This table contains 6 crystals of space group Cmmm that contain platinum. For each, the lattice parameter b, density and mean nearest-neighbour distance were calculated with LDA in VASP.

\begin{tabular}{lrrr}
\hline
crystal & b (Å) & density (g/cm³) & mean nearest-neighbour distance (Å) \\
\hline
MnFeNiPt & 10.064 & 13.1 & 2.3564 \\
Al4Ni3Pt & 11.543 & 8.2 & 2.4827 \\
Ni2Pt & 10.915 & 14.7 & 2.5078 \\
YNi2Pt3 & 9.022 & 14.1 & 2.5673 \\
YNiPt4 & 8.596 & 15.6 & 2.6032 \\
Mn2FePt3 & 11.305 & 15.9 & 2.6138 \\
\hline
\end{tabular}

In most cases, a larger mean nearest-neighbour distance goes with a higher density. Al4Ni3Pt and MnFeNiPt depart from this tendency. The mean nearest-neighbour distance of Al4Ni3Pt is larger (2.4827 Å against 2.3564 Å), but its density is lower (8.2 g/cm³ against 13.1 g/cm³). Of all entries, Mn2FePt3 has the highest density (15.9 g/cm³) and Al4Ni3Pt the lowest density (8.2 g/cm³).